Below are band gaps of 13 crystals that contain cadmium. None of the values is measured. They were computed in VASP with optB88-vdW. Structure relaxation used a different method: r2SCAN. Mean atomic mass comes from the chemical formula, not from the calculations. The results do not establish that every crystal can be made. Some exist only on paper.

| crystal | mean atomic mass (u) | band gap (eV) |
|---|---|---|
| LaCdIr (P-62m) | 147.8 | 0.00 |
| Cd3Hg2Te5 (R3m) | 137.6 | 0.00 |
| HgCdTe2 (Pmc2_1) | 142.1 | 0.00 |
| ZnCd5O6 (P31m) | 60.3 | 0.00 |
| CdSb (P4/mmm) | 117.1 | 0.00 |
| Mg2CdWTe6 (Imm2) | 111.0 | 0.00 |
| SrCaCd4As4 (C2/m) | 87.7 | 0.15 |
| Cd3Se2S (Cc) | 87.9 | 0.57 |
| K4CdAs2 (R-3m) | 59.8 | 0.59 |
| ZnCdSn4O10 (Amm2) | 50.8 | 0.77 |
| Cd6SeS5 (Cm) | 76.1 | 0.85 |
| Cd2AgCCl (P4mm) | 76.0 | 1.03 |
| BeCd3SeS3 (R3m) | 65.2 | 1.43 |

Sorting by band gap roughly reverses the order by mean atomic mass. The crystals with a larger band gap mostly show a lower mean atomic mass. Cd3Se2S and ZnCd5O6 form an exception. Cd3Se2S has a larger band gap (0.57 eV against 0.00 eV). Its mean atomic mass is higher all the same (87.9 u against 60.3 u). Cd2AgCCl and K4CdAs2 form another exception. Cd2AgCCl has the larger band gap, at 1.03 eV against 0.59 eV. Yet its mean atomic mass is higher, at 76.0 u against 59.8 u. Of the crystals listed, 3 contain selenium. On average, their band gap is 0.95 eV. For the others it is 0.25 eV.